Listed are 6 crystals that contain oxygen with their densities of states near the Fermi level, as calculated with r2SCAN+rVV10 in VASP. Structures had previously been relaxed with PBE+D3(BJ). The mean atomic mass is not a calculated result but follows from the chemical formula.

| crystal | structure | DOS within 0.2 eV of the Fermi level (states/eV per atom) | mean atomic mass (u) |
|---|---|---|---|
| IrWO4 | P-6m2 | 0.942 | 73.3 |
| AuO2 | Cmcm | 0.749 | 76.3 |
| V2CO2 | I-4m2 | 0.487 | 29.2 |
| CuScO2 | P4/mmm | 0.288 | 35.1 |
| HgPbO2 | Pmma | 0.186 | 109.9 |
| Sc2TeSeO | R3m | 0.105 | 62.5 |

No consistent connection between mean atomic mass and density of states near the Fermi level appears in the table. IrWO4 has the highest density of states near the Fermi level in the table, at 0.942 states/eV per atom, and Sc2TeSeO the lowest, at 0.105 states/eV per atom.